## Crystals that contain tungsten: volume per atom, density of states near the Fermi level and formation energy

We calculated the volume per atom, density of states near the Fermi level and formation energy for 7 crystals that contain tungsten with PBE in CP2K 2026.2, and the results are listed below.

```
crystal	structure	volume per atom (Å³)	DOS within 0.2 eV of the Fermi level (states/eV per atom)	formation energy (eV/atom)
CuW	Pmma	14.13	0.622	0.39
NbW7	P-4m2	16.52	0.462	0.09
WMoSiC	P3m1	12.62	0.351	-0.05
Ni2Pt2WMo3	Pmm2	14.48	0.830	-0.15
VW4C5	P-6m2	10.22	0.317	-0.22
Ta5WN3	Cm	13.16	0.464	-0.86
IrWO5	Amm2	13.15	0.241	-1.47
```

As a general tendency, the volume per atom is larger where the density of states near the Fermi level is higher. The trend is not followed by CuW and NbW7. The density of states near the Fermi level of CuW is higher (0.622 states/eV per atom, against 0.462 states/eV per atom for NbW7), while the volume per atom of CuW, at 14.13 Å³, is smaller than the 16.52 Å³ of NbW7. The largest volume per atom belongs to NbW7 (16.52 Å³), and the smallest to VW4C5 (10.22 Å³).